The following data cover 6 crystals that contain silicon. For each crystal they give the density of states near the Fermi level, formation energy and density, calculated with rev-vdW-DF2 in CP2K.

| crystal | structure | DOS within 0.2 eV of the Fermi level (states/eV per atom) | formation energy (eV/atom) | density (g/cm³) |
|---|---|---|---|---|
| TiWSi4 | F222 | 0.3 | -0.3465 | 6.819 |
| TaSi2C3 | Imm2 | 0.2 | 0.2885 | 6.535 |
| SnGeSiC | R3m | 0.4 | 0.2134 | 5.288 |
| SiTeH2 | P4/mmm | 0.3 | 0.2663 | 4.086 |
| Si2GeC | Pm | 0.2 | 0.7427 | 3.554 |
| Si3GeC | R3m | 0.1 | 0.3645 | 3.295 |

In most cases, a higher density of states near the Fermi level goes with a lower formation energy. The trend does not hold for SnGeSiC relative to TiWSi4. The density of states near the Fermi level is higher for SnGeSiC (0.4 states/eV per atom) than for TiWSi4 (0.3 states/eV per atom). The formation energy of SnGeSiC (0.2134 eV/atom) is nonetheless higher than that of TiWSi4 (-0.3465 eV/atom). Si2GeC shows the highest formation energy in the table, with 0.7427 eV/atom. TiWSi4 lies at the other end, with -0.3465 eV/atom. The 3 crystals that contain germanium have a mean formation energy of 0.4402 eV/atom. The remaining crystals average 0.0694 eV/atom.